In this exercise we look at 7 point defects in crystals that contain boron. Their maximum shift of a host atom and density of states near the Fermi level were calculated with PBEsol, using VASP, and are listed in the table.

```
crystal    crystal structure                                     defect  max. shift of a host atom (Å)  DOS within 0.4 eV of the Fermi level (states/eV per atom)
B3AsN2                  P3m1               As vacancy, cell of 53 atoms                          0.556                                                       0.09
AlGa2BSb4                R3m          Sb interstitial, cell of 33 atoms                          1.107                                                       0.14
CsB3C5                  Amm2          Cs interstitial, cell of 37 atoms                          1.183                                                       0.15
LaB6                   Pm-3m          La interstitial, cell of 29 atoms                          0.604                                                       0.23
TaB                     Cmcm           B interstitial, cell of 29 atoms                          0.497                                                       0.23
WB2                 P6_3/mmc  B vacancy (site 2 of 3), cell of 47 atoms                          0.061                                                       0.28
Ti2ReB2               P4/mbm           B interstitial, cell of 31 atoms                          0.307                                                       0.30
```

On the whole, the maximum shift of a host atom is smaller where the density of states near the Fermi level is higher. Compare the Cs interstitial in CsB3C5 with the As vacancy in B3AsN2. The density of states near the Fermi level of the Cs interstitial in CsB3C5 is higher (0.15 states/eV per atom against 0.09 states/eV per atom), while its maximum shift of a host atom is larger (1.183 Å against 0.556 Å).